# Formation energies for a set of crystals of four elements

This table holds calculated values for 8 crystals of four elements. It gives their formation energies. PBEsol in Quantum ESPRESSO 7.5 was used. Note on the mean atomic mass: it is taken from the formula. It was not calculated.

| crystal | structure | mean atomic mass (u) | formation energy (eV/atom) |
|---|---|---|---|
| Ba2La2CuO6 | I4/mmm | 64.7 | -2.5602 |
| Zr2Hf2C3N | R-3m | 73.7 | -1.2537 |
| CrWMo2O12 | P4 | 38.7 | -1.8960 |
| Fe9CoPdPt | Pm | 71.9 | 0.0093 |
| AlGa4As4N | R3m | 62.0 | -0.1921 |
| Zr3HfPb4O12 | I4mm | 73.6 | -2.5655 |
| Ga2InAg3C3 | P-62m | 68.2 | 0.6680 |
| Al2Ga3InAs6 | P3m1 | 69.0 | -0.3166 |

There is no clear link between the mean atomic mass and the formation energy here.